### Table of elastic constant C13, Poisson's ratio and elastic constant C44 for crystals of three elements

The table below lists elastic constant C13, Poisson's ratio and elastic constant C44 for 12 crystals of three elements, calculated with rev-vdW-DF2 in CP2K.

| crystal | structure | C13 (GPa) | Poisson's ratio | C44 (GPa) |
|---|---|---|---|---|
| Sb2Te2S | R3m | 30.54 | 0.253 | 38 |
| Sn2TeS | P4/mmm | 7.00 | 0.246 | 15 |
| Zn2SeS | P-4m2 | 53.35 | 0.308 | 39 |
| SnSeS | P-3m1 | 18.59 | 0.259 | 11 |
| HfTeSe | P3m1 | 11.49 | 0.225 | 12 |
| HfSeS | R3m | 11.88 | 0.286 | 7 |
| Si3Ge5Pb2 | I-4m2 | 34.50 | 0.251 | 37 |
| TiSeS | P-3m1 | 15.87 | 0.305 | 6 |
| Sc2Te2Se | R-3m | 12.36 | 0.238 | 12 |
| MoSeS | P-3m1 | 11.86 | 0.228 | 15 |
| TiNbN2 | P4/mmm | 129.30 | 0.267 | 122 |
| YAlN2 | R-3m | 86.62 | 0.296 | 99 |

Elastic constant C44 generally follows elastic constant C13: crystals whose elastic constant C13 is higher mostly have a higher elastic constant C44. An exception: TiSeS has an elastic constant C13 of 15.87 GPa against 7.00 GPa for Sn2TeS, so the higher value, but an elastic constant C44 of 6 GPa against 15 GPa, which is lower. The same deviation appears for SnSeS and MoSeS. With 18.59 GPa against 11.86 GPa, the elastic constant C13 of SnSeS is higher. Its elastic constant C44, 11 GPa, is nevertheless lower than that of MoSeS, 15 GPa. Mean elastic constant C44 is 15 GPa for the 7 crystals that contain selenium and 62 GPa for the rest. Elastic constant C44 is highest for TiNbN2 (122 GPa) and lowest for TiSeS (6 GPa).